This table records the basal-plane phonon-limited resistivity at 300 K and electron–phonon coupling constant calculated for 16 crystals that contain germanium. The unnamed code was used with r2SCAN throughout.

| crystal | structure | basal-plane phonon-limited resistivity at 300 K (μΩ cm) | electron–phonon coupling λ |
|---|---|---|---|
| Ta2Si3Ge | P4mm | 9.7 | 0.296 |
| NiPtGe | P4/nmm | 10.5 | 0.117 |
| Ni2Pd2SiGe | P4mm | 10.7 | 0.123 |
| VSiGe | I4mm | 11.9 | 0.261 |
| AlCo2Ge2 | P-3m1 | 12.3 | 0.222 |
| TiMoGe2 | P4mm | 13.1 | 0.405 |
| BaAuSi2Ge | I4mm | 15.0 | 0.452 |
| Ti2GeC | P6_3/mmc | 17.1 | 0.364 |
| SrNiGe3 | I4mm | 18.2 | 0.416 |
| BaAl2AuGe | I4mm | 19.5 | 0.351 |
| TiRu2Ge | P4/mmm | 20.2 | 0.282 |
| HfRu2Ge | P4/mmm | 22.8 | 0.367 |
| SrRhGe3 | I4mm | 30.9 | 0.449 |
| TaRuGe | P-6m2 | 33.3 | 0.774 |
| WMoGeC | P3m1 | 34.9 | 0.361 |
| Ir3Ge | I4/mcm | 97.0 | 0.561 |

Where the basal-plane phonon-limited resistivity at 300 K was higher, the electron–phonon coupling constant was usually larger too. One counterexample was WMoGeC, whose basal-plane phonon-limited resistivity at 300 K of 34.9 μΩ cm was higher than that of BaAuSi2Ge, at 15.0 μΩ cm. Its electron–phonon coupling constant, 0.361, was nevertheless smaller than the 0.452 found for BaAuSi2Ge. No crystal in the table had an electron–phonon coupling constant above that of TaRuGe, which was 0.774, or below that of NiPtGe, which was 0.117. A mean electron–phonon coupling constant of 0.219 was found for the 3 crystals that contain nickel, compared with 0.396 for the remaining ones.